# Notes on maximum atomic spin moment, formation energy, density and volume per atom of crystals of space group P-6m2

I ran PBEsol calculations in GPAW 26.7.0 for 11 crystals of space group P-6m2 and collected their maximum atomic spin moment, formation energy, density and volume per atom in the table below.

| crystal | max. spin moment of an atom (μB) | formation energy (eV/atom) | density (g/cm³) | volume per atom (Å³) |
|---|---|---|---|---|
| CoNiRu2 | 1.0 | 0.136 | 11.1 | 11.98 |
| FeSbTe2S2 | 1.4 | -0.023 | 6.4 | 21.46 |
| Ru4GeSn | 0.5 | 0.190 | 11.2 | 14.69 |
| Ca3VAs2C | 1.8 | -0.258 | 3.6 | 21.65 |
| BaSrCo2O6 | 0.8 | -1.871 | 5.9 | 12.30 |
| ZrCo6NiGe5 | 0.2 | -0.297 | 8.8 | 12.59 |
| Mn2CoNiGe2 | 2.5 | -0.231 | 8.7 | 11.92 |
| Mn2FeCoGe2 | 2.2 | -0.170 | 8.7 | 11.77 |
| Fe2SnPb | 2.0 | 0.118 | 10.1 | 17.99 |
| Co2AuSn | 1.2 | 0.276 | 11.0 | 16.31 |
| NbMnFe4 | 3.0 | -0.046 | 8.5 | 12.08 |

There is no clear tendency linking volume per atom and maximum atomic spin moment among these entries. The volume per atom is almost equal for CoNiRu2 and NbMnFe4, 11.98 Å³ against 12.08 Å³, yet the maximum atomic spin moment differs clearly, 1.0 μB against 3.0 μB.